Results for crystals that contain zinc: density, volume per atom and formation energy

Listed below are 18 crystals that contain zinc together with their density, volume per atom and formation energy, as calculated with rev-vdW-DF2 using VASP 6.6.1. The column with the mean atomic mass is derived from the formula and not from any calculation.

\begin{tabular}{lrrrr}
\hline
crystal & density (g/cm³) & mean atomic mass (u) & volume per atom (Å³) & formation energy (eV/atom) \\
\hline
Y4MgZnS8 (F-43m) & 3.5 & 50.13 & 23.9 & -1.95 \\
ZnPbO2 (Pmma) & 6.9 & 76.14 & 18.2 & -1.19 \\
ZnCd2Sn3O6 (P4mm) & 6.0 & 61.86 & 17.2 & -1.13 \\
ZnPbS2 (P-6m2) & 5.0 & 84.17 & 28.0 & -0.50 \\
Zn3In2S6 (P3m1) & 4.3 & 56.19 & 21.7 & -0.73 \\
HfZnGa2O6 (P-6m2) & 6.8 & 47.93 & 11.8 & -2.04 \\
ZnPbBiBr (P-6m2) & 7.9 & 140.37 & 29.6 & -0.28 \\
ZnGeO3 (R3c) & 6.3 & 37.20 & 9.8 & -1.68 \\
ZnSnSe2 (R3m) & 5.1 & 85.51 & 27.6 & -0.42 \\
Zn3CdS4 (P4mm) & 4.3 & 54.60 & 21.1 & -0.28 \\
Zn3SeC (R32) & 5.7 & 57.42 & 16.8 & 0.16 \\
Zn3CuGe2O6 (P4mm) & 5.0 & 41.74 & 13.8 & -1.06 \\
Zn3Cu2Cl2O4 (I4/mmm) & 5.7 & 41.65 & 12.2 & -0.80 \\
ZnSnO2 (Pmma) & 4.9 & 54.02 & 18.1 & -1.27 \\
ZnGeO2 (Pmma) & 4.5 & 42.50 & 15.5 & -1.14 \\
Zn3CO (R32) & 5.3 & 44.83 & 14.1 & -0.18 \\
MgZn3O4 (Cm) & 4.9 & 35.56 & 12.2 & -1.53 \\
ZnCdTe2 (P-3m1) & 5.8 & 108.25 & 31.1 & -0.29 \\
\hline
\end{tabular}

The mean atomic mass and the volume per atom tend to rise together: where the mean atomic mass is higher, the volume per atom is mostly larger too. ZnCd2Sn3O6 and Y4MgZnS8 run against this tendency. ZnCd2Sn3O6 has the higher mean atomic mass of the two (61.86 u and 50.13 u), while its volume per atom is smaller (17.2 Å³ and 23.9 Å³). Likewise, HfZnGa2O6 has a higher mean atomic mass than Zn3CuGe2O6 (47.93 u versus 41.74 u), while its volume per atom is smaller, at 11.8 Å³ against 13.8 Å³.